Point defects in crystals that contain silicon: defect formation energy, outward shift of the neighbours and maximum shift of a host atom

Calculations with SevenNet-l3i5+D3(BJ) in SevenNet 0.13.0 gave the defect formation energy, outward shift of the neighbours and maximum shift of a host atom of 13 point defects in crystals that contain silicon. The table below shows the results.

| crystal | crystal structure | defect | defect formation energy (eV) | mean outward shift of neighbours (Å) | max. shift of a host atom (Å) |
|---|---|---|---|---|---|
| SiGeO4 | P-42_1m | O vacancy (next to 2 Ge and 1 Si), cell of 23 atoms | 4.501 | -0.20 | 0.65 |
| SiSe2 | Ibam | Se-on-Si antisite, cell of 36 atoms | 1.139 | 0.16 | 0.62 |
| Y2Si2O7 | C2/m | Y vacancy, cell of 32 atoms | 14.836 | 0.29 | 0.50 |
| Zr2SiGeO8 | I-4 | Zr vacancy (site 1 of 2), cell of 23 atoms | 16.605 | 0.19 | 0.45 |
| Si4SnC5 | I-4 | C vacancy (next to 3 Si and 1 Sn), cell of 29 atoms | 1.833 | -0.05 | 0.44 |
| HfSiO4 | I4_1/amd | Si-on-Hf antisite, cell of 36 atoms | 6.986 | -0.05 | 0.40 |
| ZrHfSi2O8 | I-4m2 | O vacancy (site 1 of 2), cell of 35 atoms | 5.628 | -0.25 | 0.27 |
| SiGeN2O | Cm | O vacancy (next to 2 Si), cell of 29 atoms | 6.069 | -0.26 | 0.27 |
| Si6GeC5 | P31m | C-on-Si antisite (site 1 of 3), cell of 36 atoms | 3.686 | -0.26 | 0.26 |
| CaLi2SiO4 | I-42m | Ca-on-Li antisite, cell of 32 atoms | 2.171 | 0.24 | 0.26 |
| Ti2Si3C5 | R3m | Ti vacancy (site 1 of 2), cell of 39 atoms | 6.120 | 0.05 | 0.15 |
| Si3N4 | P6_3/m | N vacancy (site 2 of 2), cell of 41 atoms | 5.196 | -0.10 | 0.10 |
| CrSi2 | P6_422 | Cr vacancy, cell of 26 atoms | 2.309 | -0.01 | 0.05 |

These crystals show no clear trend in the maximum shift of a host atom with the outward shift of the neighbours. Of the crystals in the table, the O vacancy in SiGeO4 has the largest maximum shift of a host atom, at 0.65 Å. The Cr vacancy in CrSi2 has the smallest, at 0.05 Å.